**Point defects in crystals that contain aluminium: maximum atomic spin moment and outward shift of the neighbours**

I calculated the maximum atomic spin moment and outward shift of the neighbours of 13 point defects in crystals that contain aluminium with PBEsol in the unnamed plane-wave code, and the results are in the table below.

| crystal | crystal structure | defect | max. spin moment of an atom (μB) | mean outward shift of neighbours (Å) |
|---|---|---|---|---|
| GaAlN2 | P3m1 | Ga-on-N antisite (next to 3 Al and 1 Ga), cell of 36 atoms | 0.2 | 0.3 |
| Al2NiO4 | spinel | Al vacancy, cell of 27 atoms | 1.7 | 0.2 |
| TaAlO4 | Pbcn | Al vacancy, cell of 47 atoms | 0.3 | 0.2 |
| AlIn2Cu3O6 | C2/m | In vacancy, cell of 35 atoms | 0.2 | 0.2 |
| Al3Fe2 | I4/mmm | Al-on-Fe antisite, cell of 25 atoms | 0.0 | 0.1 |
| Sc3Al2InN6 | P3m1 | Sc vacancy (site 3 of 3), cell of 47 atoms | 0.2 | 0.1 |
| NbAlO4 | Pnc2 | Nb-on-Al antisite, cell of 48 atoms | 0.4 | 0.1 |
| Na3LiAl4O8 | C2 | Na vacancy (site 2 of 2), cell of 31 atoms | 0.1 | 0.1 |
| Sr2AlMoO6 | Fm-3m | O vacancy, cell of 39 atoms | 1.0 | 0.0 |
| Al2CoCu | P4/mmm | Al-on-Cu antisite, cell of 32 atoms | 0.3 | 0.0 |
| RbKAl2F8 | Cmmm | F vacancy (site 1 of 3), cell of 23 atoms | 0.1 | 0.0 |
| Al2GaN3 | Cmc2_1 | N vacancy (site 3 of 3), cell of 47 atoms | 0.0 | 0.0 |
| Zr6Al2Fe | P-62m | Fe-on-Zr antisite (13-fold site), cell of 27 atoms | 2.6 | -0.1 |

The maximum atomic spin moment does not follow the outward shift of the neighbours in any obvious pattern here.